## Calculated Young's modulus, mean nearest-neighbour distance, longitudinal speed of sound and elastic constant C11 for crystals of four elements

We look at 11 crystals of four elements. Their Young's modulus, mean nearest-neighbour distance, longitudinal speed of sound and elastic constant C11 were calculated with SevenNet-0. The code was SevenNet.

```
crystal    structure  Young's modulus (GPa)  mean nearest-neighbour distance (Å)  longitudinal speed of sound (km/s)  C11 (GPa)
YFeNi3Pt       P-6m2                 138.45                                 2.54                               4.796      210.3
ScGa2InS6         R3                  57.70                                 2.46                               5.055      114.3
Sr2LiRuO6       I4/m                  86.21                                 2.06                               5.193      150.2
HfSnSO2       P4/mmm                 152.60                                 2.32                               5.442      327.4
TaWMoP3         P3m1                 172.43                                 2.47                               5.468      248.4
Hf2MoCN2       P-3m1                 201.64                                 2.24                               5.685      349.5
HfTiAsC       P4/mmm                 219.71                                 2.44                               6.016      269.2
Sr3ZrRuO7       I4mm                 152.58                                 2.17                               6.159      226.1
TaInSi2O8      I-4m2                 218.04                                 1.72                               7.308      374.6
ZrHfTi2N4       P4mm                 313.22                                 2.11                               7.549      464.9
TiMo2CN2       P-6m2                 268.03                                 2.18                               7.676      403.7
```

The highest elastic constant C11 in the table belongs to ZrHfTi2N4. The lowest belongs to ScGa2InS6. Elastic constant C11 and Young's modulus tend to go together. Where the elastic constant C11 is higher, the Young's modulus is usually higher too. The tendency does not hold for Hf2MoCN2 and HfTiAsC. The elastic constant C11 is 349.5 GPa for Hf2MoCN2 and 269.2 GPa for HfTiAsC. The Young's modulus is 201.64 GPa for Hf2MoCN2 and 219.71 GPa for HfTiAsC, so lower for Hf2MoCN2. Split the table in two. The 3 crystals that contain nitrogen have a mean elastic constant C11 of 406.0 GPa. The rest have a mean of 240.1 GPa.